# Comparing elemental crystals by volume per atom and density

The table brings together 16 elemental crystals and their volume per atom and density, every figure the result of a calculation with SevenNet-l3i5, run in SevenNet 0.13.0.

| crystal | structure | volume per atom (Å³) | density (g/cm³) |
|---|---|---|---|
| Rb | bcc | 96.64 | 1.47 |
| Sn | P6_3/mmc | 36.55 | 5.39 |
| Bi | fcc | 31.60 | 10.98 |
| Tl | hcp | 31.25 | 10.86 |
| In | fcc | 27.63 | 6.90 |
| Sb | fcc | 27.39 | 7.38 |
| Ga | Cmce | 20.36 | 5.69 |
| Al | I-43d | 17.77 | 2.52 |
| Ti | bcc | 17.18 | 4.63 |
| Pt | bcc | 15.94 | 20.32 |
| Pd | P6_3/mmc | 15.50 | 11.40 |
| V | bcc | 13.46 | 6.29 |
| Ni | R-3m | 10.83 | 9.00 |
| Fe | P4_132 | 10.62 | 8.73 |
| C | diamond | 5.69 | 3.50 |
| C | Ia-3 | 5.61 | 3.56 |

Plotting the density against the volume per atom for these crystals would give a scatter with no clear trend. To obtain a density, take the mean atomic mass in u, divide it by the volume per atom in Å³, and multiply by 1.6605. The answer is in g/cm³. Of all the crystals here, Pt has the highest density, at 20.32 g/cm³, and Rb the lowest density, at 1.47 g/cm³.